# Calculated maximum zone-centre phonon frequency without LO shift, minimum optical phonon frequency and mean nearest-neighbour distance for crystals that contain barium

Here are 18 crystals that contain barium. The columns show maximum zone-centre phonon frequency without LO shift, minimum optical phonon frequency and mean nearest-neighbour distance. These are calculated values. The method is LDA, and the program is the unnamed code.

| crystal | structure | max. phonon at Γ, no LO shift (cm⁻¹) | min. optical phonon at Γ (cm⁻¹) | mean nearest-neighbour distance (Å) |
|---|---|---|---|---|
| BaAu5 | P6/mmm | 176.99 | 51.6 | 2.854 |
| BaSeS | Cc | 327.64 | 57.0 | 2.560 |
| BaZrS3 | P6_3/mmc | 380.12 | -28.9 | 2.688 |
| Ba2Br2O | Ibam | 419.31 | 60.7 | 2.774 |
| BaBiClO2 | Cmcm | 560.48 | 78.9 | 2.470 |
| Ba2CuHgO4 | P4/mmm | 630.49 | 62.1 | 2.112 |
| BaSnO3 | cubic perovskite | 639.29 | 128.2 | 2.210 |
| Ba3VO5 | I4/mcm | 727.53 | -63.1 | 2.168 |
| Ba3GeO5 | I4/mcm | 750.26 | -53.8 | 2.157 |
| BaSrNb2O6 | Fm-3m | 765.09 | 68.9 | 2.173 |
| BaLaTi2O6 | Fm-3m | 766.63 | -109.0 | 2.113 |
| Ba3TiO5 | I4/mcm | 775.70 | -67.7 | 2.190 |
| Ba2TaBiO6 | I4/m | 782.64 | -36.7 | 2.156 |
| BaSrTiSnO6 | Pmm2 | 786.79 | 71.4 | 2.092 |
| BaTiAl2O6 | R32 | 805.54 | -332.2 | 1.908 |
| Ba2HfTiO6 | Fm-3m | 808.41 | 119.2 | 2.147 |
| Ba2YNbO6 | Fm-3m | 828.66 | -111.6 | 2.191 |
| BaCaHf2O6 | I4mm | 853.12 | -140.7 | 2.131 |

There is an inverse trend here. Where the mean nearest-neighbour distance is larger, the maximum zone-centre phonon frequency without LO shift is mostly lower. An exception is Ba2YNbO6 compared with Ba2CuHgO4. Its mean nearest-neighbour distance is larger: 2.191 Å versus 2.112 Å. Its maximum zone-centre phonon frequency without LO shift is higher: 828.66 cm⁻¹ versus 630.49 cm⁻¹. Among these crystals, BaCaHf2O6 has the highest maximum zone-centre phonon frequency without LO shift. BaAu5 has the lowest one. 15 of the crystals contain oxygen. Their mean maximum zone-centre phonon frequency without LO shift is 726.66 cm⁻¹. For the others it is 294.92 cm⁻¹. The table lists frequencies as negative numbers in some rows. By convention, a negative value marks an imaginary frequency. So the structure is not stable in this form.